### The distance to the site's neighbours and density of states near the Fermi level of point defects in crystals that contain silicon

Calculations with r2SCAN+rVV10 in the unnamed plane-wave code give the distance to the site's neighbours and density of states near the Fermi level of the 11 point defects in crystals that contain silicon listed below.

| crystal | crystal structure | defect | mean distance to neighbours (Å) | DOS within 0.4 eV of the Fermi level (states/eV per atom) |
|---|---|---|---|---|
| HfNi2Si2 | I4/mmm | 25% Cu | 2.290 | 0.412 |
| ZrNi2Si2 | I4/mmm | Cu-doped, cell of 25 atoms | 2.297 | 0.516 |
| Ni2Si3 | P6_3/mmc | Co-doped, cell of 30 atoms | 2.317 | 0.277 |
| Pd2Si | P-62m | Cu-doped, cell of 27 atoms | 2.431 | 0.173 |
| ThRh2Si2 | I4/mmm | Ga-doped, cell of 25 atoms | 2.496 | 0.497 |
| Cr3Si | Pm-3n | Ge-doped, cell of 32 atoms | 2.526 | 0.649 |
| LaNi2SiSn | I4mm | Ga-doped, cell of 25 atoms | 2.539 | 0.675 |
| NiSi | P2_13 | 6.25% Sn | 2.543 | 0.338 |
| PtSi | Pnma | Ag-doped, cell of 32 atoms | 2.701 | 0.245 |
| Pt2Si | I4/mmm | Sn-doped, cell of 24 atoms | 2.758 | 0.351 |
| Ti2SiGe | Pmmm | 25% Ga | 2.792 | 0.545 |

Of all entries, Ga-doped LaNi2SiSn shows the highest density of states near the Fermi level and Cu-doped Pd2Si the lowest density of states near the Fermi level. Sorting by distance to the site's neighbours leaves the density of states near the Fermi level without a recognisable pattern. The distance to the site's neighbours hardly separates Cu-doped ZrNi2Si2 from Co-doped Ni2Si3 (2.297 Å against 2.317 Å). Their densities of states near the Fermi level, 0.516 states/eV per atom and 0.277 states/eV per atom, differ clearly.